## Crystals that contain oxygen: band gap and mean nearest-neighbour distance

For each of 14 crystals that contain oxygen, the table gives band gap and mean nearest-neighbour distance. These are RPBE results obtained with GPAW.

| crystal | structure | band gap (eV) | mean nearest-neighbour distance (Å) |
|---|---|---|---|
| SiGeO4 | F-43m | 3.659 | 1.654 |
| Sr2HfSnO6 | P4/mmm | 2.270 | 2.243 |
| Ag2O | Pn-3m | 0.000 | 2.121 |
| SnO2 | I4_1/amd | 1.319 | 2.098 |
| Y2O3 | R-3c | 4.692 | 2.257 |
| HfTiO4 | I-4m2 | 2.200 | 2.014 |
| AgHgO | half-Heusler | 0.000 | 2.602 |
| SiGe3O8 | Cmmm | 1.628 | 1.862 |
| BaZrO3 | cubic perovskite | 3.140 | 2.306 |
| TiPb2O6 | C222 | 1.333 | 1.938 |
| Mg3ZnO4 | Pm-3m | 2.073 | 2.159 |
| MgZnO2 | P3m1 | 1.758 | 2.017 |
| TiSnO4 | I-4m2 | 2.328 | 2.018 |
| SiGe3O8 | Pmmm | 1.606 | 1.878 |

The data show no clear dependence of mean nearest-neighbour distance on band gap.